Computed volume per atom and product of resistivity and mean free path for crystals with the antifluorite structure

This report covers 12 crystals with the antifluorite structure. Their volume per atom and product of resistivity and mean free path were obtained from r2SCAN calculations carried out in the unnamed code and are given in the following table.

```
crystal,volume per atom (Å³),resistivity × mean free path (×10⁻¹⁶ Ω m²)
In2Au,23.591,11.08
Ga2Au,19.011,10.52
Al2Au,18.099,10.22
Mg2Cd,25.095,10.11
In2Ag,24.119,10.05
Mg2Sb,26.954,9.51
Al2Cu,15.717,9.23
Ir2P,14.231,9.21
Zn2Au,18.182,8.29
Al2Pt,17.132,8.22
Ir2N,12.641,6.95
Ir2B,12.416,3.58
```

Crystals with a larger product of resistivity and mean free path tend to have a larger volume per atom as well, although the relation is not strict. This does not hold for Ga2Au and Mg2Sb. The product of resistivity and mean free path is 10.52 ×10⁻¹⁶ Ω m² for Ga2Au and 9.51 ×10⁻¹⁶ Ω m² for Mg2Sb, while the volume per atom is 19.011 Å³ and 26.954 Å³, so the volume per atom of Ga2Au is smaller. Al2Au and In2Ag show that a similar product of resistivity and mean free path need not imply a similar volume per atom: their products of resistivity and mean free path are 10.22 ×10⁻¹⁶ Ω m² and 10.05 ×10⁻¹⁶ Ω m², their volumes per atom 18.099 Å³ and 24.119 Å³.